# Computed band gaps of selected crystals that contain aluminium

For 12 crystals that contain aluminium, the band gaps were calculated in GPAW 26.7.0 with HSE06@PBE. The results are tabulated here. The structures used here were first relaxed with r2SCAN. Mean atomic mass is taken from the formula, not from the calculations.

| crystal | structure | mean atomic mass (u) | band gap (eV) |
|---|---|---|---|
| RbAlF4 | P4/mbm | 31.41 | 9.52 |
| Al2SiO5 | Pnma | 20.26 | 7.08 |
| Al2PO5 | P-1 | 20.62 | 4.79 |
| NbAlO4 | Pbcn | 30.65 | 4.75 |
| BaZrAl2O6 | I-42m | 37.85 | 4.75 |
| GaAlN2 | P-4m2 | 31.18 | 4.20 |
| CaZrAl2O6 | P4/mmm | 28.13 | 3.66 |
| Zn2AlInO5 | P6_3/mmc | 39.17 | 3.47 |
| AlGaInP3 | Cm | 50.74 | 2.21 |
| Al2GaAs3 | Imm2 | 58.08 | 2.06 |
| Al4AsP3 | R3m | 34.47 | 2.03 |
| Al4Sb3P | Pmm2 | 63.02 | 1.21 |

Al4Sb3P sits at the bottom in band gap with 1.21 eV. RbAlF4 sits at the top with 9.52 eV. A larger band gap mostly goes with a lower mean atomic mass in this table. RbAlF4 has a larger band gap than CaZrAl2O6 (9.52 eV against 3.66 eV). Its mean atomic mass is nevertheless higher: 31.41 u against 28.13 u. The mean band gap is 2.56 eV among the 4 crystals that contain phosphorus and 4.94 eV among the others. The band gap of Al2GaAs3 and of Al4AsP3 is almost equal, 2.06 eV against 2.03 eV. The mean atomic mass is not: 58.08 u against 34.47 u. Not all crystals here are known to be makeable. Some exist only as calculated structures.